Calculated band gap and effective hole mass for crystals of space group Cm

Using the unnamed code and rVV10, the band gap and effective hole mass were calculated for 10 crystals of space group Cm. The results are tabulated below.

\begin{tabular}{lrr}
\hline
crystal & band gap (eV) & hole mass (mₑ) \\
\hline
Si2Te3S & 0.30 & 1.235 \\
Ga4TeSe2S & 0.39 & 0.234 \\
Sc4Te5Se & 0.41 & 0.452 \\
W2Mo2Te5Se2S & 0.64 & 1.376 \\
Mo5Te2Se8 & 0.77 & 1.085 \\
W3Te5Se & 0.80 & 1.281 \\
W2Mo2TeSe7 & 0.81 & 1.046 \\
Ga2Se3S2 & 0.87 & 0.348 \\
Ga4SeS3 & 0.91 & 0.288 \\
Hg3BiSbS2Cl8 & 2.66 & 2.275 \\
\hline
\end{tabular}

Of all entries, Hg3BiSbS2Cl8 shows the largest band gap (2.66 eV). At the other end stands Si2Te3S, with 0.30 eV. In this set of crystals, the band gap shows no clear dependence on the effective hole mass. Averaged over the 7 crystals that contain tellurium, the band gap is 0.59 eV. The remaining crystals average 1.48 eV.